Computed band gap on the k-point mesh, maximum atomic spin moment and formation energy for crystals of space group Imma

The following table gives band gap on the k-point mesh, maximum atomic spin moment and formation energy for 10 crystals of space group Imma. The values were obtained with PBE+U, as implemented in VASP. Zero stands for any gap under 0.1 eV. The mean atomic mass is derived from the composition and does not depend on the calculations.

```
crystal     gap on the k-point mesh (eV)  max. spin moment of an atom (μB)  formation energy (eV/atom)  mean atomic mass (u)
CrNiAg2F7                           1.50                               2.9                      -2.205                    42
Mn3NiSi2O8                          1.83                               4.6                      -2.420                    29
TiCrAg2O4                           0.00                               3.8                      -1.691                    47
K2AlCoF7                            3.61                               2.8                      -3.223                    27
CsTlCoF6                            1.02                               2.8                      -2.462                    57
Eu3Pd5Si                            0.00                               6.7                      -0.665                   113
CsScMnF6                            3.96                               4.7                      -3.619                    39
EuMoB2                              0.00                               6.7                       0.073                    67
Na2AlFeF7                           3.56                               3.8                      -3.240                    24
RbNiRhF6                            1.21                               1.8                      -2.350                    40
```

The 6 crystals that contain fluorine have a mean band gap on the k-point mesh of 2.48 eV. For the others, the mean is 0.46 eV. As a tendency, the band gap on the k-point mesh is smaller for the crystals with a higher formation energy. CrNiAg2F7 and CsTlCoF6 run against this tendency. The formation energy is -2.205 eV/atom for CrNiAg2F7 and -2.462 eV/atom for CsTlCoF6, but the band gap on the k-point mesh of CrNiAg2F7, 1.50 eV, is larger than that of CsTlCoF6, 1.02 eV.